## Crystals that contain titanium: calculated maximum zone-centre phonon frequency without LO shift, Poisson's ratio and shear modulus

The table lists the maximum zone-centre phonon frequency without LO shift, Poisson's ratio and shear modulus of 11 crystals that contain titanium, which we calculate with EAM in LAMMPS.

| crystal | structure | max. phonon at Γ, no LO shift (cm⁻¹) | Poisson's ratio | shear modulus (GPa) |
|---|---|---|---|---|
| Zr2TiAl | P4/mmm | 245 | 0.3821 | 22.36 |
| TiAlAg | P3m1 | 244 | 0.3777 | 22.77 |
| Ti4Al7Pt | Pmmm | 296 | 0.3435 | 24.96 |
| Ti7CoCu8 | Pmm2 | 303 | 0.3669 | 30.86 |
| Ti2Cu3Ag | P3m1 | 272 | 0.3606 | 32.57 |
| TiTaCu2 | Heusler | 258 | 0.3830 | 35.61 |
| TiPt2 | Cmmm | 260 | 0.4003 | 42.71 |
| TiTaMo2 | Imm2 | 280 | 0.3076 | 84.37 |
| TiMo3 | P2/m | 298 | 0.2941 | 97.86 |
| TiTaW2 | P4mm | 260 | 0.3005 | 98.20 |
| Ti2CuMo9 | C2/m | 309 | 0.2850 | 99.34 |

Ti2CuMo9 gives the lowest Poisson's ratio we find in this table, 0.2850, while TiPt2 gives the highest Poisson's ratio, 0.4003. The maximum zone-centre phonon frequency without LO shift tends to fall as the Poisson's ratio rises: where the Poisson's ratio is higher, the maximum zone-centre phonon frequency without LO shift is mostly lower. The tendency does not hold for Ti7CoCu8 and TiTaW2. Although Ti7CoCu8 has the higher Poisson's ratio of the two, 0.3669 against 0.3005, its maximum zone-centre phonon frequency without LO shift of 303 cm⁻¹ is higher than the 260 cm⁻¹ of TiTaW2.